SIESTA 5.4.2 calculations with PBEsol+D3 gave the volume per atom and density of the 13 crystals with the rock-salt structure set out in the table.

| crystal | volume per atom (Å³) | density (g/cm³) |
|---|---|---|
| AlN | 8.246 | 4.1 |
| ZnO | 9.397 | 7.2 |
| NaH | 13.258 | 1.5 |
| SrO | 16.602 | 5.2 |
| MgS | 17.373 | 2.7 |
| KF | 18.406 | 2.6 |
| AgCl | 19.759 | 6.0 |
| MgSe | 20.243 | 4.2 |
| NaCl | 21.773 | 2.2 |
| CaSe | 24.919 | 4.0 |
| SrSe | 29.390 | 4.7 |
| KCl | 30.515 | 2.0 |
| NaI | 31.437 | 4.0 |

In this table there is no clear relation between volume per atom and density. Dividing the mean atomic mass in u by the volume per atom in Å³ and multiplying by 1.6605 gives the density in g/cm³.